### Calculated density and formation energy of crystals that contain mercury

The table lists the calculated density and formation energy of 9 crystals that contain mercury, obtained with WC in SIESTA.

| crystal | structure | density (g/cm³) | formation energy (eV/atom) |
|---|---|---|---|
| Hg3PbTe4 | P-43m | 7.5 | -0.1059 |
| Zn3Hg3SeS5 | P3m1 | 6.2 | -0.4555 |
| Cd3HgSeS3 | P3m1 | 5.7 | -0.5390 |
| Cd2Hg5Te7 | R3m | 7.1 | -0.1970 |
| CdHgSeS | P3m1 | 6.4 | -0.4237 |
| Zn5HgTe3Se3 | P3m1 | 5.9 | -0.3520 |
| Ni4HgGe | P-6m2 | 11.1 | -0.0534 |
| Cu2HgGeTe2S2 | Fmm2 | 6.2 | -0.1352 |
| HgSbSe2 | R-3m | 7.9 | -0.2165 |

- Ni4HgGe has the highest density in the table (11.1 g/cm³), and Cd3HgSeS3 has the lowest density (5.7 g/cm³).
- In general, the density is higher for crystals whose formation energy is higher.
- Compared with HgSbSe2, Cu2HgGeTe2S2 has the higher formation energy (-0.1352 eV/atom against -0.2165 eV/atom), yet its density is lower, at 6.2 g/cm³ against 7.9 g/cm³.